The table below lists minimum direct gap and mean nearest-neighbour distance for 12 films with (110) faces. All values are calculated, using PBEsol in VASP 6.6.1.

| crystal | crystal structure | film | minimum direct gap (eV) | mean nearest-neighbour distance (Å) |
|---|---|---|---|---|
| HgTe(110) | zinc blende | 11.5 Å | 0.37 | 2.7796 |
| GaIn2N3(110) | – | 11 Å, Ga at the surface | 0.39 | 2.0348 |
| InCuSe2(110) | I-42d | 8.2 Å | 0.68 | 2.4032 |
| CuInS2(110) | I-42d | 7.8 Å | 0.74 | 2.2821 |
| InSb(110) | zinc blende | 9.2 Å | 0.80 | 2.8137 |
| Sn7Se5S2(110) | C2/m | 8.1 Å | 0.84 | 2.6768 |
| ZrSnS4(110) | – | 8 Å, S at the surface | 0.92 | 2.4422 |
| LiInO2(110) | I4_1/amd | 9.2 Å | 1.66 | 2.0051 |
| GaN(110) | zinc blende | 8.0 Å | 1.67 | 1.9001 |
| SrS(110) | rock salt | 16.9 Å | 2.00 | 2.9233 |
| BaO2(110) | I4/mmm | 10.7 Å | 2.30 | 1.8654 |
| NaLaS2(110) | I4_1/amd | 8.1 Å | 2.47 | 2.7390 |

HgTe(110) has the smallest minimum direct gap here, 0.37 eV. At the other end is NaLaS2(110), with 2.47 eV. I see no clear link between minimum direct gap and mean nearest-neighbour distance in this table. Of these crystals, 5 contain indium. Their mean minimum direct gap is 0.85 eV, against 1.51 eV for the rest.